For 10 crystals that contain platinum, the Fermi velocity, degree of spin polarisation near the Fermi level and density of states near the Fermi level were calculated with r2SCAN, using VASP 6.6.1, and are collected in the table. Structural relaxation had been carried out separately, with PBEsol, prior to these calculations. The mean atomic mass is derived from the chemical formula rather than from the calculations.

```
crystal	structure	mean atomic mass (u)	mean Fermi velocity (×10⁵ m/s)	degree of spin polarisation (%)	DOS within 0.2 eV of the Fermi level (states/eV per atom)
Ni3Pt	Cu3Au type	92.79	3.0	76	1.2
CdFePtPb	P4mm	142.63	3.5	61	0.7
MnFeNiPt	Pmmm	91.14	3.6	52	0.8
Co2PtRh	P2/m	103.96	3.9	56	0.8
VPt3	I4/mmm	159.05	4.0	42	0.7
CoPdPt	P3m1	120.14	4.2	66	0.9
CoPt	R-3m	127.01	4.5	62	0.9
FeCoPt2	Pmmm	126.23	4.5	55	0.6
MnPt3	Cu3Au type	160.04	4.9	23	0.7
MnFePdPt	Pmm2	103.07	5.0	49	0.5
```

Where the degree of spin polarisation near the Fermi level is higher, the density of states near the Fermi level is usually higher too. An exception is seen for CdFePtPb and MnFeNiPt: CdFePtPb has the higher degree of spin polarisation near the Fermi level of the two (61 % against 52 %), yet its density of states near the Fermi level is lower (0.7 states/eV per atom against 0.8 states/eV per atom). The mean degree of spin polarisation near the Fermi level is 41 % for the 3 crystals that contain manganese and 60 % for all others.